The table lists effective electron mass and band gap for 9 crystals that contain oxygen, calculated with WC in PySCF 2.15.1. The crystal structures used here had been relaxed beforehand with r2SCAN. The mean atomic mass depends only on the formula of a crystal and is therefore not part of the calculated results.

```
crystal	structure	electron mass (mₑ)	band gap (eV)	mean atomic mass (u)
Sr2SiGeO6	P4/mmm	0.227	1.03	37.19
Hf2SiSnO8	I-4m2	0.571	3.62	52.65
HfGeO3	R3m	0.624	3.55	59.82
HfGeO3	cubic perovskite	0.274	1.44	59.82
SrHfO3	cubic perovskite	0.462	3.67	62.82
HfSnO3	R3m	0.377	2.64	69.04
HfSnO3	cubic perovskite	0.239	1.72	69.04
HfO2	fluorite	0.789	3.96	70.16
HfPbO3	cubic perovskite	0.254	2.38	86.74
```

In band gap, the table spans from Sr2SiGeO6, at 1.03 eV, up to HfO2, at 3.96 eV. There is a general tendency for a larger effective electron mass to go with a larger band gap. The comparison of HfGeO3 (R3m) with SrHfO3 runs against the tendency: the effective electron mass of HfGeO3 (R3m) is larger (0.624 mₑ against 0.462 mₑ), whereas its band gap is smaller (3.55 eV against 3.67 eV).